We used SIESTA with PBE to calculate the volume per atom and formation energy of 9 crystals of space group P-6m2, and the table summarizes what came out. The mean atomic mass is not a result of the calculations but follows directly from the formula.

| crystal | volume per atom (Å³) | mean atomic mass (u) | formation energy (eV/atom) |
|---|---|---|---|
| Hf6BiSb | 22.39 | 175 | -0.080 |
| La2Be3P4 | 22.21 | 48 | -0.640 |
| ZnSnO2 | 16.03 | 54 | -0.936 |
| TiAlW | 16.02 | 86 | -0.058 |
| MgZn7 | 15.03 | 60 | -0.002 |
| RhRu3 | 13.89 | 102 | -0.007 |
| CoCu3 | 11.65 | 62 | 0.084 |
| TaNb5N6 | 10.77 | 61 | -1.351 |
| TiTaN2 | 10.28 | 64 | -1.593 |

No consistent trend links the formation energy to the volume per atom in these data.